## Calculated band gap and shortest interatomic distance for crystals that contain iodine

Here you find 9 crystals that contain iodine, each with its band gap and shortest interatomic distance. These numbers come from r2SCAN+rVV10 calculations run in the unnamed plane-wave code.

```
crystal     structure  band gap (eV)  shortest distance (Å)
CuI             P-3m1            2.1                   2.57
CuI            P4/nmm            2.0                   2.64
BeI2        CdI2 type            2.8                   2.68
CrI3        BiI3 type            1.3                   2.73
NiI2             R-3m            0.9                   2.74
La2PI2          P-3m1            0.0                   2.97
CdI2        CdI2 type            2.8                   3.00
HgI2     2H-MoS2 type            0.7                   3.06
PbI2        CdI2 type            2.6                   3.24
```

If you sort the crystals by band gap, the shortest interatomic distance does not rise or fall in any clear pattern.